Results for crystals of two elements: volume per atom and density

The table lists volume per atom and density for 8 crystals of two elements, all calculated with PBEsol+D4 in VASP.

| crystal | structure | volume per atom (Å³) | density (g/cm³) |
|---|---|---|---|
| BN | R3m | 8.65 | 2.4 |
| CaO | I4_1md | 13.35 | 3.5 |
| MgTe | wurtzite | 32.72 | 3.9 |
| CdS | P3m1 | 27.27 | 4.4 |
| CdS | wurtzite | 24.39 | 4.9 |
| LaP | rock salt | 26.27 | 5.4 |
| NbSi | rock salt | 16.34 | 6.1 |
| Hf2Si | I4/mcm | 17.97 | 11.9 |

The largest volume per atom was found for MgTe, at 32.72 Å³. The smallest volume per atom was that of BN, at 8.65 Å³. Across these crystals, the volume per atom showed no clear dependence on the density. Mean atomic mass (u) divided by volume per atom (Å³), times 1.6605, gave the density in g/cm³.